Results of a calculation of distance to the site's neighbours and change in volume per atom for point defects in crystals that contain arsenic

For this numerical experiment the distance to the site's neighbours and change in volume per atom of 14 point defects in crystals that contain arsenic were calculated with SevenNet-l3i5+D3(BJ), using SevenNet, and the results are collected in the following table.

```
crystal,crystal structure,defect,mean distance to neighbours (Å),change in volume (%)
Ga3InAs2P2,R3m,"N-doped, cell of 32 atoms",2.16,-3.50
GaInAs2,P-4m2,"Zn-doped, cell of 32 atoms",2.47,-0.34
Al4AsP3,Amm2,"C-doped, cell of 48 atoms",2.01,-2.50
Sb4AsPS4,Cm,"Te-doped, cell of 30 atoms",2.94,2.28
GaIn7Sb7As,Cm,"Te-doped, cell of 32 atoms",2.92,0.23
In2AsP,R3m,"Si-doped, cell of 28 atoms",2.33,-2.00
Al5As4P,I-4m2,"Be-doped, cell of 50 atoms",2.28,-1.31
Y4AsClO4,P2/m,25% N,2.27,1.43
AlAs,zinc blende,"Si-doped, cell of 32 atoms",2.39,-0.51
BaLi2MgAsPO8,P3,16.7% Hg,2.40,4.26
Al2AsP,R3m,"Ge-doped, −1% biaxial strain in the (0001) plane, cell of 28 atoms",2.42,0.10
BaZnAsF,P4/nmm,25% O,2.53,1.43
KMgAs,Pmmn,"Bi-doped, −3% biaxial strain in the (100) plane, cell of 24 atoms",2.91,1.85
TaAs,I4_1md,"Zr-doped, cell of 36 atoms",2.66,0.57
```

Crystals with a larger distance to the site's neighbours tend to have a larger change in volume per atom as well, although the trend is not strict. Not all crystals follow the trend, as Te-doped GaIn7Sb7As and BaLi2MgAsPO8 with 16.7% Hg show. The distance to the site's neighbours is larger for Te-doped GaIn7Sb7As (2.92 Å versus 2.40 Å), but the change in volume per atom of Te-doped GaIn7Sb7As, 0.23 %, is smaller than that of BaLi2MgAsPO8 with 16.7% Hg, 4.26 %. In the results for Zn-doped GaInAs2 and Y4AsClO4 with 25% N, the expected ordering is broken once more, as the change in volume per atom of Zn-doped GaInAs2, -0.34 %, is smaller than the 1.43 % of Y4AsClO4 with 25% N, even though Zn-doped GaInAs2 has the larger distance to the site's neighbours, with 2.47 Å compared with 2.27 Å.